This table lists the effective electron mass and Debye temperature of 10 crystals that contain sulfur, calculated with PBEsol in VASP. Mean atomic masses are included for reference. They follow from the formula of each crystal.

```
crystal            electron mass (mₑ)  mean atomic mass (u)  elastic Debye temperature (K)
NbAg3Te2S2 (Cmm2)               1.008                    92                          176.2
Ta2S5 (Pmmn)                    0.766                    75                          164.6
ZnCS3 (R-3c)                    0.380                    35                          366.2
BeCd3Se2S2 (Cmm2)               0.138                    71                          245.8
SrAg2S2 (P-3m1)                 0.137                    73                          258.9
Zn2TeS (P3m1)                   0.106                    73                          266.0
Zn3HgSe2S2 (P3m1)               0.083                    77                          249.6
Cd4TeS3 (P-43m)                 0.082                    84                          198.2
Cd4TeSeS2 (Cm)                  0.070                    90                          185.4
ZnHgS2 (P3m1)                   0.064                    83                          226.3
```

A higher Debye temperature goes, for most of the crystals, with a lower mean atomic mass. One case that departs from this is Cd4TeS3, whose Debye temperature of 198.2 K exceeds the 164.6 K of Ta2S5, while its mean atomic mass of 84 u is higher than the 75 u of Ta2S5. Of the crystals listed, ZnCS3 has the highest Debye temperature (366.2 K) and Ta2S5 the lowest (164.6 K).